Calculated density and mean nearest-neighbour distance of crystals of four elements

Calculations with PBE in the unnamed plane-wave code give the density and mean nearest-neighbour distance of the 11 crystals of four elements collected in the table. The mean atomic mass needs no calculation of this kind, since it follows from the formula alone. PBE usually gives volumes slightly larger than measured, and so densities that are slightly too low.

```
crystal,structure,density (g/cm³),mean nearest-neighbour distance (Å),mean atomic mass (u)
Sc6AlGa3N10,Amm2,4.964,2.16,32.3
SrHfFe2O6,P4/mmm,7.419,2.02,47.4
Ta2NbSi3C6,P3m1,6.819,1.97,50.9
KLaSn2O6,Pmm2,6.130,2.20,51.1
MgHfCu2S4,P-3m1,4.502,2.24,57.3
La4CuPdO8,C2/m,6.571,2.16,61.0
Ba2BiSbO6,R-3,7.205,2.21,70.1
ScPb2BiO6,Amm2,8.364,2.15,76.4
AlGa4In3As8,Pm,5.028,2.52,78.1
Zr2HfTa3N6,Pmm2,12.048,2.23,82.3
Cs7K5In2As6,Pm,3.547,3.17,90.3
```

No crystal in the table exceeds Cs7K5In2As6 in mean nearest-neighbour distance, which reaches 3.17 Å there, and none falls below Ta2NbSi3C6, at 1.97 Å. There is a tendency for mean nearest-neighbour distance and mean atomic mass to go together: a larger mean nearest-neighbour distance generally comes with a higher mean atomic mass. Not every pair fits, however. For KLaSn2O6 and ScPb2BiO6 the mean nearest-neighbour distance is 2.20 Å and 2.15 Å, and the mean atomic mass is 51.1 u and 76.4 u, so the larger mean nearest-neighbour distance here goes with the lower mean atomic mass. The mean nearest-neighbour distance of MgHfCu2S4 (2.24 Å) is close to that of Zr2HfTa3N6 (2.23 Å). Their mean atomic mass, however, differs clearly: 57.3 u against 82.3 u.